For 8 crystals that contain zirconium, the table gives the volume per atom and minimum direct gap. The calculations used rVV10 as implemented in Quantum ESPRESSO 7.5.

```json
[
  {"crystal": "ZrIN (Pmmn)", "volume per atom (Å³)": 24.630, "minimum direct gap (eV)": 1.3},
  {"crystal": "Zr2SeS3 (P3m1)", "volume per atom (Å³)": 23.749, "minimum direct gap (eV)": 1.0},
  {"crystal": "ZrS2 (CdI2 type)", "volume per atom (Å³)": 23.046, "minimum direct gap (eV)": 1.4},
  {"crystal": "ZrBrN (Pmmn)", "volume per atom (Å³)": 21.785, "minimum direct gap (eV)": 1.8},
  {"crystal": "ZrS3 (P2_1/m)", "volume per atom (Å³)": 21.389, "minimum direct gap (eV)": 1.3},
  {"crystal": "ZrNCl (Pmmn)", "volume per atom (Å³)": 19.837, "minimum direct gap (eV)": 1.9},
  {"crystal": "ZrPtSi (half-Heusler)", "volume per atom (Å³)": 19.584, "minimum direct gap (eV)": 1.9},
  {"crystal": "ZrO2 (P4_2/nmc)", "volume per atom (Å³)": 11.660, "minimum direct gap (eV)": 4.1}
]
```

The volume per atom tends to fall as the minimum direct gap rises. An exception is ZrS2. Its minimum direct gap is larger than that of ZrS3 (1.4 eV against 1.3 eV), but its volume per atom is larger: 23.046 Å³ against 21.389 Å³.

At 4.1 eV, the minimum direct gap of ZrO2 is the largest in the set. The minimum direct gap of Zr2SeS3 is the smallest, at 1.0 eV. Averaged over the 3 crystals that contain sulfur, the minimum direct gap is 1.2 eV. The other crystals average 2.2 eV.